Listed here are 8 crystals of space group P-31m that contain nitrogen together with their formation energy and lattice parameter a, as calculated in UPET at the PET-OMat-S level.

| crystal | formation energy (eV/atom) | a (Å) |
|---|---|---|
| Ti2N | −1.330 | 5.162 |
| Zr3C2N | −1.077 | 5.697 |
| Nb6CN2 | −0.742 | 5.415 |
| V6PN2 | −0.715 | 5.067 |
| TiW5N6 | −0.510 | 4.896 |
| ZrW5N6 | −0.462 | 4.961 |
| Cr2N | −0.443 | 4.772 |
| Mo2N | −0.317 | 5.083 |

- Of the crystals listed, Zr3C2N has the largest lattice parameter a (5.697 Å) and Cr2N the smallest (4.772 Å).
- The lattice parameter a and the formation energy tend to move in opposite directions across the table.
- The tendency does not hold for Mo2N and TiW5N6. Although Mo2N has a higher formation energy (−0.317 eV/atom, against −0.510 eV/atom for TiW5N6), its lattice parameter a of 5.083 Å is larger than the 4.896 Å of TiW5N6.